## Calculated defect formation energy and outward shift of the neighbours of point defects in crystals that contain nitrogen

The table below lists the defect formation energy and outward shift of the neighbours of 13 point defects in crystals that contain nitrogen, as calculated with SevenNet-0 in SevenNet.

| crystal | crystal structure | defect | defect formation energy (eV) | mean outward shift of neighbours (Å) |
|---|---|---|---|---|
| Hf3N2 | R-3m | Hf vacancy (3-fold site), cell of 34 atoms | -0.211 | 0.1 |
| Y2Sc3N5 | C2/m | Y-on-Sc antisite (site 1 of 2), cell of 30 atoms | 0.566 | 0.1 |
| Ga2InN3 | P3m1 | In-on-Ga antisite (site 4 of 4), cell of 36 atoms | 1.065 | 0.2 |
| YScAlN3 | P3m1 | Al-on-Y antisite, cell of 24 atoms | 1.279 | -0.1 |
| Ta2Nb3N5 | P-6m2 | Nb vacancy (site 2 of 2), cell of 39 atoms | 1.685 | 0.0 |
| Zr2Nb3CN4 | Cm | Nb-on-Zr antisite (next to 6 N), cell of 30 atoms | 1.738 | 0.0 |
| Ta2N | P-31m | N vacancy (site 1 of 2), cell of 26 atoms | 2.862 | 0.0 |
| Zr5CN4 | C2/m | Zr vacancy (next to 6 N), cell of 29 atoms | 3.190 | 0.1 |
| Sc4In3N7 | R3m | Sc vacancy (site 3 of 4), cell of 41 atoms | 6.144 | 0.2 |
| Si3N4 | Fd-3m | Si vacancy (6-fold site), cell of 27 atoms | 7.335 | 0.1 |
| YAl2GaN4 | P-42m | Y vacancy, cell of 31 atoms | 7.454 | 0.0 |
| Sn3N4 | Fd-3m | Sn vacancy (4-fold site), cell of 27 atoms | 7.475 | 0.0 |
| SiGeN2O | Cm | Si vacancy, cell of 29 atoms | 12.417 | 0.1 |

At the upper end of the range, the Si vacancy in SiGeN2O reaches a defect formation energy of 12.417 eV. At the lower end stands the Hf vacancy in Hf3N2, with -0.211 eV. The data do not show any evident connection between the defect formation energy and the outward shift of the neighbours.